Below are calculated values of the distance to the site's neighbours and change in volume per atom for 16 point defects in crystals that contain barium. The method is SevenNet-l3i5, and the program is SevenNet.

| crystal | crystal structure | defect | mean distance to neighbours (Å) | change in volume (%) |
|---|---|---|---|---|
| BaCu2O2 | I4_1/amd | Ni-doped, cell of 30 atoms | 1.8146 | -0.606 |
| BaCaTi2O6 | Amm2 | N-doped, cell of 30 atoms | 1.8866 | 0.024 |
| Ba2TiTaO6 | P4/mmm | N-doped, cell of 30 atoms | 1.8984 | 0.403 |
| Ba2LaTaO6 | R-3 | N-doped, cell of 30 atoms | 1.9788 | 0.398 |
| BaLa2PdO5 | P4/mbm | Fe-doped, cell of 36 atoms | 1.9789 | -0.494 |
| BaZrB2O6 | R-3 | Nb-doped, cell of 40 atoms | 2.0309 | -1.057 |
| BaSrTi2O6 | I4mm | Fe-doped, cell of 30 atoms | 2.0373 | -0.676 |
| Ba2LaSbO6 | R-3 | N-doped, cell of 40 atoms | 2.0522 | 0.508 |
| BaWO4 | I4_1/a | Cl-doped, cell of 24 atoms | 2.4275 | 3.359 |
| Ba2TiSnO6 | P4mm | Cl-doped, cell of 40 atoms | 2.4554 | 5.640 |
| BaCu4As2 | R-3m | Si-doped, cell of 28 atoms | 2.4816 | -0.704 |
| BaAlBO3F2 | P-62c | Sr-doped, cell of 48 atoms | 2.8737 | -1.543 |
| BaO | NiAs type | Rb-doped, cell of 36 atoms | 2.9526 | -0.027 |
| BaCu2S2 | I4/mmm | Rb-doped, cell of 25 atoms | 3.3406 | 0.826 |
| BaPt5 | P6/mmm | 25% La, −1.5% biaxial strain in the (0001) plane | 3.3883 | -0.033 |
| BaPd2As2 | P4/mmm | 16.7% K | 3.6578 | 0.573 |

No clear link between the distance to the site's neighbours and the change in volume per atom can be seen here. Of all crystals in the table, Cl-doped Ba2TiSnO6 has the largest change in volume per atom, at 5.640 %. The smallest change in volume per atom belongs to Sr-doped BaAlBO3F2, at -1.543 %.